# Maximum atomic spin moment, change in volume per atom and gap between filled and empty levels of vanadium-doped crystals that contain oxygen

The table lists 11 vanadium-doped crystals that contain oxygen with their maximum atomic spin moment, change in volume per atom and gap between filled and empty levels. All values come from PBEsol calculations run in the unnamed plane-wave code.

```
crystal    crystal structure                     defect  max. spin moment of an atom (μB)  change in volume (%)  gap between filled and empty levels (eV)
Ba2SnO4               I4/mmm  V-doped, cell of 35 atoms                               0.8                -1.845                                      0.37
SrTiO3                  Amm2  V-doped, cell of 30 atoms                               0.5                -1.129                                      0.00
CaTiGeO5                C2/c  V-doped, cell of 32 atoms                               0.8                -0.597                                      0.33
LaAlO3                  R-3c  V-doped, cell of 40 atoms                               1.6                -0.508                                      1.20
ZrO2                  Pca2_1  V-doped, cell of 48 atoms                               0.8                -0.446                                      0.41
TiZnO3                   R-3  V-doped, cell of 40 atoms                               0.7                -0.369                                      0.00
ZrHfTi2O8                 Cm  V-doped, cell of 36 atoms                               0.7                -0.344                                      0.14
HfO2                P4_2/nmc  V-doped, cell of 48 atoms                               0.8                -0.009                                      0.13
PbTiO3                  P4mm  V-doped, cell of 40 atoms                               0.6                 0.333                                      0.35
K3NaSe2O8              P-3m1  V-doped, cell of 42 atoms                               0.3                 0.561                                      0.00
Y2Si2O7                 C2/m  V-doped, cell of 33 atoms                               0.7                 1.649                                      0.13
```

Now compare the maximum atomic spin moment with the gap between filled and empty levels. Crystals whose maximum atomic spin moment is larger mostly have a larger gap between filled and empty levels too. This is a tendency, not a strict rule. Not every pair follows this. For V-doped HfO2, the maximum atomic spin moment is 0.8 μB, above the 0.6 μB of V-doped PbTiO3. But the gap between filled and empty levels of V-doped HfO2 is 0.13 eV, which is smaller than the 0.35 eV of V-doped PbTiO3.